Mean nearest-neighbour distance and surface energy of films that contain platinum

This table holds calculated mean nearest-neighbour distance and surface energy for 17 films that contain platinum. The calculations used MEAM and were run in LAMMPS.

```
crystal,crystal structure,film,mean nearest-neighbour distance (Å),surface energy (J/m²)
Pt2Mo(001),Immm,4.1 Å,2.7683,2.9
VPt2(010),Immm,9.4 Å,2.6786,2.7
TiPt8(001),I4/mmm,7.9 Å,2.7252,2.5
TiPt(100),Pmma,9.3 Å,2.7652,2.5
PtMo(100),Pmma,4.5 Å,2.7384,2.3
Fe3Pt(111),Cu3Au type,8.5 Å,2.5703,2.3
VPt3(111),Cu3Au type,9.1 Å,2.6745,2.1
NiPt(11-20),WC type,9.5 Å,2.5216,2.0
Ni3Pt2(100),C2/m,7.5 Å,2.5432,2.0
CoPt(001),P2/m,12.9 Å,2.6014,2.0
Ni2Pt(010),P2_1/m,5.3 Å,2.4302,2.0
Ni5Pt(100),Cmmm,7.2 Å,2.4866,1.9
Cu2Pt(100),C2/m,7.9 Å,2.5325,1.9
CuPt(100),C2/m,14.6 Å,2.5672,1.9
CoPt3(111),Cu3Au type,4.4 Å,2.6022,1.8
Ni6Pt(100),C2/m,15.0 Å,2.4912,1.7
Cu3Pt(010),C2/m,5.4 Å,2.4804,1.7
```

Pt2Mo(001) has the largest mean nearest-neighbour distance in the table, at 2.7683 Å. Ni2Pt(010) has the smallest, at 2.4302 Å. In most cases, the crystal with the higher surface energy also has the larger mean nearest-neighbour distance.

An exception: NiPt(11-20) has a higher surface energy than CoPt3(111) (2.0 J/m² against 1.8 J/m²), yet its mean nearest-neighbour distance of 2.5216 Å is smaller than the 2.6022 Å of CoPt3(111). The same happens for Ni2Pt(010) and Cu2Pt(100). Of the two, Ni2Pt(010) has the higher surface energy (2.0 J/m² vs. 1.9 J/m²). Its mean nearest-neighbour distance is still smaller (2.4302 Å vs. 2.5325 Å).